**Fermi velocity and degree of spin polarisation near the Fermi level of crystals that contain titanium**

The table lists Fermi velocity and degree of spin polarisation near the Fermi level for 6 crystals that contain titanium. All values were calculated with r2SCAN in GPAW. The geometries used here were relaxed with PBEsol first.

```json
[
  {"crystal": "TiIn (CsCl type)", "mean Fermi velocity (×10⁵ m/s)": 2.8, "degree of spin polarisation (%)": 4},
  {"crystal": "Ti2CoCu (P4mm)", "mean Fermi velocity (×10⁵ m/s)": 2.5, "degree of spin polarisation (%)": 34},
  {"crystal": "TiAu2 (I4/mmm)", "mean Fermi velocity (×10⁵ m/s)": 3.2, "degree of spin polarisation (%)": 46},
  {"crystal": "TiAl2Ru (Heusler)", "mean Fermi velocity (×10⁵ m/s)": 2.7, "degree of spin polarisation (%)": 75},
  {"crystal": "KTiPBr (R3m)", "mean Fermi velocity (×10⁵ m/s)": 1.0, "degree of spin polarisation (%)": 100},
  {"crystal": "KTiPI (R3m)", "mean Fermi velocity (×10⁵ m/s)": 1.3, "degree of spin polarisation (%)": 100}
]
```

On the whole, the Fermi velocity drops as the degree of spin polarisation near the Fermi level rises. The tendency does not hold for TiAu2 and TiIn. TiAu2 has a higher degree of spin polarisation near the Fermi level (46 % vs. 4 %). Its Fermi velocity is nonetheless higher (3.2 ×10⁵ m/s vs. 2.8 ×10⁵ m/s).